Listed below are 9 crystals of space group Imm2 that contain platinum together with their volume per atom, density and formation energy, as calculated in VASP at the r2SCAN level. The column of mean atomic masses needs no calculation, since it comes straight from the formula.

| crystal | mean atomic mass (u) | volume per atom (Å³) | density (g/cm³) | formation energy (eV/atom) |
|---|---|---|---|---|
| TiAu3Pt5 | 179.4 | 15.9 | 18.684 | -0.3355 |
| TiAu7Pt | 180.2 | 17.2 | 17.401 | -0.1430 |
| PtRu3 | 124.6 | 14.0 | 14.800 | 0.0599 |
| Pd3PtSiGe3 | 95.0 | 15.4 | 10.224 | -0.3904 |
| La2Pt2SiGe | 128.1 | 22.6 | 9.404 | -1.2519 |
| PtGe2Te2Se | 112.4 | 25.4 | 7.345 | -0.0098 |
| NiPdPtSi6 | 58.7 | 15.0 | 6.504 | -0.2925 |
| CoNiPtSi6 | 53.5 | 13.7 | 6.477 | -0.4209 |
| Co3PtRuSi10 | 50.3 | 13.6 | 6.136 | -0.3920 |

Of the crystals listed, PtGe2Te2Se has the largest volume per atom (25.4 Å³) and Co3PtRuSi10 the smallest (13.6 Å³). The mean atomic mass and the volume per atom tend to rise together: a higher mean atomic mass mostly goes with a larger volume per atom. The trend does not hold for TiAu3Pt5 and PtGe2Te2Se. Although the mean atomic mass of TiAu3Pt5 is higher (179.4 u against 112.4 u), its volume per atom of 15.9 Å³ is smaller than the 25.4 Å³ of PtGe2Te2Se. The 3 crystals that contain germanium have a mean volume per atom of 21.1 Å³, the others a mean of 14.9 Å³.